The maximum atomic spin moments given here for 15 crystals of four elements are calculated values (r2SCAN, VASP). Atomic positions and cell parameters were taken from earlier relaxations with PBE+U. Mean atomic masses were computed from the formula of each crystal and are not results of the calculations.

| crystal | mean atomic mass (u) | max. spin moment of an atom (μB) |
|---|---|---|
| Mg2CoSi2O7 (P-42_1m) | 23 | 2.67 |
| Mg2VMn2O8 (Pmn2_1) | 26 | 2.94 |
| Ti2NiCuF11 (C2/m) | 28 | 1.78 |
| NaVSeO4 (P-3m1) | 31 | 2.53 |
| YMn6NiO12 (C2/m) | 33 | 3.93 |
| AlCoAg2F7 (Imma) | 40 | 2.77 |
| Ba4CaV5O15 (P4/m) | 43 | 1.24 |
| Mn3AgRu4O12 (Im-3) | 43 | 3.86 |
| NbNi3Ag2O8 (R-3m) | 44 | 1.31 |
| Ca2CoTe3O9 (P-1) | 44 | 2.67 |
| FeNiAg2F6 (R-3) | 44 | 3.70 |
| Ba5Mn4MoO15 (Cmmm) | 50 | 3.56 |
| Mn2BiSb2O7 (Cmc2_1) | 56 | 4.23 |
| SrVTlO4 (P2_12_12_1) | 58 | 0.00 |
| Cs4Rb2Co2O5 (C2/m) | 69 | 2.45 |

Among the listed crystals, the maximum atomic spin moment is largest for Mn2BiSb2O7 (4.23 μB) and smallest for SrVTlO4 (0.00 μB). Within this table, the mean atomic mass cannot be inferred from the maximum atomic spin moment. The two show no clear trend. Averaged over the 5 crystals that contain manganese, the maximum atomic spin moment is 3.70 μB, while the other crystals give a mean of 2.11 μB.